## Calculated effective electron mass, mean nearest-neighbour distance and band gap for crystals of space group Cmmm that contain chlorine

Quantum ESPRESSO was used with PBEsol for all entries. The table holds effective electron mass, mean nearest-neighbour distance and band gap. It covers 6 crystals of space group Cmmm that contain chlorine.

```json
[
  {"crystal": "Cs2Pb2BrCl5", "electron mass (mₑ)": 0.273, "mean nearest-neighbour distance (Å)": 2.987, "band gap (eV)": 1.89},
  {"crystal": "Ba2Cl2O", "electron mass (mₑ)": 0.594, "mean nearest-neighbour distance (Å)": 2.822, "band gap (eV)": 2.95},
  {"crystal": "TlBiCl4", "electron mass (mₑ)": 0.498, "mean nearest-neighbour distance (Å)": 2.763, "band gap (eV)": 1.51},
  {"crystal": "Sr2Cl2O", "electron mass (mₑ)": 0.611, "mean nearest-neighbour distance (Å)": 2.675, "band gap (eV)": 3.40},
  {"crystal": "Ca2Cl2O", "electron mass (mₑ)": 0.866, "mean nearest-neighbour distance (Å)": 2.536, "band gap (eV)": 3.53},
  {"crystal": "KAl2TlCl8", "electron mass (mₑ)": 0.617, "mean nearest-neighbour distance (Å)": 2.502, "band gap (eV)": 3.71}
]
```

A larger mean nearest-neighbour distance mostly goes with a smaller effective electron mass. The link is not strict. Ba2Cl2O and TlBiCl4 break this trend. Ba2Cl2O has the larger mean nearest-neighbour distance of the two, 2.822 Å against 2.763 Å. Yet its effective electron mass is larger: 0.594 mₑ against 0.498 mₑ. Here the mean nearest-neighbour distance grows steadily: Ca2Cl2O 2.536 Å, Sr2Cl2O 2.675 Å, Ba2Cl2O 2.822 Å. The only change is one element, going down its group.